The following table collects volume per atom and minimum optical phonon frequency for 11 crystals of three elements. These are calculated values, obtained with r2SCAN using the unnamed code.

```
crystal,structure,volume per atom (Å³),min. optical phonon at Γ (cm⁻¹)
TaNbN2,Imm2,10.826,194
TiWSi2,P-6m2,14.803,168
Ta2CdMo,Heusler,17.693,117
GdTaO4,P2/c,12.629,106
LaBO3,Pnma,12.397,102
MgIn2O4,spinel,12.779,87
Au2PdSn,P-6m2,20.745,82
LaZnPt2,P4/mmm,19.216,53
In7Au4Sb,P-43m,24.094,48
BaTiF6,R-3m,14.302,-38
Cd2TeS,P4/mmm,24.393,-62
```

Among the crystals in the table, TaNbN2 has the highest minimum optical phonon frequency (194 cm⁻¹), and Cd2TeS has the lowest minimum optical phonon frequency (−62 cm⁻¹). The volume per atom and the minimum optical phonon frequency tend to move in opposite directions: where the volume per atom is larger, the minimum optical phonon frequency is mostly lower. The tendency is not without exceptions. Compare TiWSi2 with LaBO3: the volume per atom of TiWSi2, 14.803 Å³, is larger than the 12.397 Å³ of LaBO3, and yet the minimum optical phonon frequency of TiWSi2, 168 cm⁻¹, is higher than that of LaBO3, 102 cm⁻¹.

When reading the phonon frequencies in the table, keep in mind that a negative number marks an imaginary frequency. A structure with an imaginary frequency is not stable in that form.